Below are mean nearest-neighbour distance and Fermi velocity for 9 crystals of three elements, as obtained from calculations with PBE+D3(BJ) in CP2K.

| crystal | structure | mean nearest-neighbour distance (Å) | mean Fermi velocity (×10⁵ m/s) |
|---|---|---|---|
| AgS2N | Imm2 | 1.7840 | 4.8 |
| AgSe2N | Imm2 | 1.9081 | 4.7 |
| Cu2AsCl | P3m1 | 2.2741 | 6.1 |
| Cu2AsBr | P3m1 | 2.3396 | 5.2 |
| GaSbP2 | P-4m2 | 2.4523 | 5.4 |
| SrGeAs2 | P3m1 | 2.5529 | 1.9 |
| BaGeAs2 | P3m1 | 2.5914 | 2.4 |
| MgAuSn | half-Heusler | 2.7973 | 10.6 |
| HgCdTe2 | P-6m2 | 2.8536 | 3.5 |

The mean nearest-neighbour distance ranges from 1.7840 Å for AgS2N to 2.8536 Å for HgCdTe2. Sorting the entries by mean nearest-neighbour distance does not produce any clear trend in Fermi velocity.